Computed lattice parameter a and lattice parameter b of selected crystals of space group Pnnm

We report calculated lattice parameter a and lattice parameter b for 9 crystals of space group Pnnm. Calculations used LDA in Quantum ESPRESSO.

```
crystal,a (Å),b (Å)
RuAs2,5.40,6.14
OsAs2,5.40,6.16
RuTe2,5.26,6.38
CoTe2,5.24,6.17
FeTe2,5.16,6.15
OsP2,5.07,5.86
WMoN2,4.87,5.66
CoSe2,4.77,5.67
FeS2,4.34,5.30
```

In most cases the lattice parameter a is larger where the lattice parameter b is larger. Compared with RuAs2, CoTe2 has a larger lattice parameter b (6.17 Å against 6.14 Å), while its lattice parameter a is smaller (5.24 Å against 5.40 Å).